Calculations with PET-OMAD-S in UPET were carried out for 12 crystals of space group R-3m that contain tellurium. The table gives the resulting maximum zone-centre phonon frequency without LO shift, Young's modulus, elastic constant C13 and elastic constant C12.

```
crystal   max. phonon at Γ, no LO shift (cm⁻¹)  Young's modulus (GPa)  C13 (GPa)  C12 (GPa)
RbLuTe2                                    130                   38.5         20       16.2
LuTlTe2                                    125                   43.7         28       17.9
TlBiTe2                                    112                   44.5         23       18.9
ZnPbTe2                                    120                   47.7         38       38.5
AgBiTe2                                    117                   48.6         43       35.4
CdPbTe2                                    123                   50.8         35       32.4
LiYTe2                                     228                   53.2         15       12.3
AgSbTe2                                    147                   57.1         43       37.3
Zn7Te6Se                                   153                   66.0         51       45.6
GaAuTe2                                    136                   76.2         63       54.5
Cd4TeS3                                    249                   77.5         55       50.4
In2TeC                                     275                   78.6         54       60.9
```

The highest maximum zone-centre phonon frequency without LO shift in the table belongs to In2TeC (275 cm⁻¹), the lowest to TlBiTe2 (112 cm⁻¹). As a rule, the crystals whose Young's modulus is higher are also those whose maximum zone-centre phonon frequency without LO shift is higher. The tendency is not without exceptions. Not every pair follows the trend, however. AgBiTe2 has a higher Young's modulus than RbLuTe2, with 48.6 GPa compared with 38.5 GPa, but its maximum zone-centre phonon frequency without LO shift of 117 cm⁻¹ is lower than the 130 cm⁻¹ of RbLuTe2. With a Young's modulus of 76.2 GPa, GaAuTe2 is close to Cd4TeS3 (77.5 GPa). Their maximum zone-centre phonon frequencies without LO shift, however, are clearly different: 136 cm⁻¹ for GaAuTe2 and 249 cm⁻¹ for Cd4TeS3.